Computed band gap, energy above the bulk and effective hole mass of selected sheets that contain antimony

This table collects calculated band gap, energy above the bulk and effective hole mass for 9 sheets that contain antimony, obtained with PBE+D3(BJ) in GPAW.

```json
[
  {"crystal": "BiSbI6", "form": "single layer", "band gap (eV)": 2.3, "energy above the bulk (J/m²)": 0.199, "hole mass (mₑ)": 1.620},
  {"crystal": "AgSbBr4", "form": "2 layers", "band gap (eV)": 1.4, "energy above the bulk (J/m²)": 0.220, "hole mass (mₑ)": 1.360},
  {"crystal": "SbAsI6", "form": "single layer", "band gap (eV)": 2.1, "energy above the bulk (J/m²)": 0.223, "hole mass (mₑ)": 1.117},
  {"crystal": "ScBiSb2Te6", "form": "single layer", "band gap (eV)": 0.9, "energy above the bulk (J/m²)": 0.446, "hole mass (mₑ)": 0.875},
  {"crystal": "ScBi2SbTe6", "form": "single layer", "band gap (eV)": 1.0, "energy above the bulk (J/m²)": 0.441, "hole mass (mₑ)": 0.808},
  {"crystal": "Bi2Sb2Te2Se3S", "form": "2 layers", "band gap (eV)": 0.6, "energy above the bulk (J/m²)": 0.406, "hole mass (mₑ)": 0.761},
  {"crystal": "Bi2Sb2Te4SeS", "form": "2 layers", "band gap (eV)": 0.4, "energy above the bulk (J/m²)": 0.481, "hole mass (mₑ)": 0.414},
  {"crystal": "Sc2BiSbTe2Se4", "form": "single layer", "band gap (eV)": 1.3, "energy above the bulk (J/m²)": 0.547, "hole mass (mₑ)": 0.410},
  {"crystal": "Sb2IBrO2", "form": "single layer", "band gap (eV)": 1.2, "energy above the bulk (J/m²)": 0.311, "hole mass (mₑ)": 0.409}
]
```

The band gap of BiSbI6, 2.3 eV, is the largest value in the table, and that of Bi2Sb2Te4SeS, 0.4 eV, is the smallest. As a tendency, the band gap decreases as the energy above the bulk increases, so crystals with a higher energy above the bulk mostly show a smaller band gap. The tendency does not hold for Sc2BiSbTe2Se4 and Bi2Sb2Te2Se3S. Although the energy above the bulk of Sc2BiSbTe2Se4 is higher (0.547 J/m² against 0.406 J/m²), its band gap is larger (1.3 eV against 0.6 eV). Taking the 3 crystals that contain iodine separately, their mean band gap is 1.9 eV, compared with 0.9 eV for the remaining crystals.